## Volume per atom and band gap in a set of crystals of four elements

Here are 11 crystals of four elements. The columns show volume per atom and band gap. These are calculated values. The method is r2SCAN, and the program is the unnamed code.

```
crystal              volume per atom (Å³)  band gap (eV)
LaLuGa2O6 (R32)                    11.292          4.510
Al4Fe2CoNi (P4/mmm)                11.419          0.000
Ti3Mo3P4C2 (P-3m1)                 13.336          0.000
Al4NiPt2Ru (Pmmm)                  13.391          0.000
Al4SnPbO8 (Pm)                     14.171          4.079
BaZr2PbO6 (I-42m)                  14.495          3.808
Si2GeSnC2 (Imm2)                   14.758          0.000
Ga8As4P3N (R3m)                    20.205          0.000
MgAl4As4Se (R3m)                   23.494          1.728
InHgPSe (R3m)                      27.381          0.227
Hg4TeSe2S (P3m1)                   30.112          0.000
```

Compare the volume per atom with the band gap. No clear pattern appears. Among these crystals, Hg4TeSe2S has the largest volume per atom. LaLuGa2O6 has the smallest one.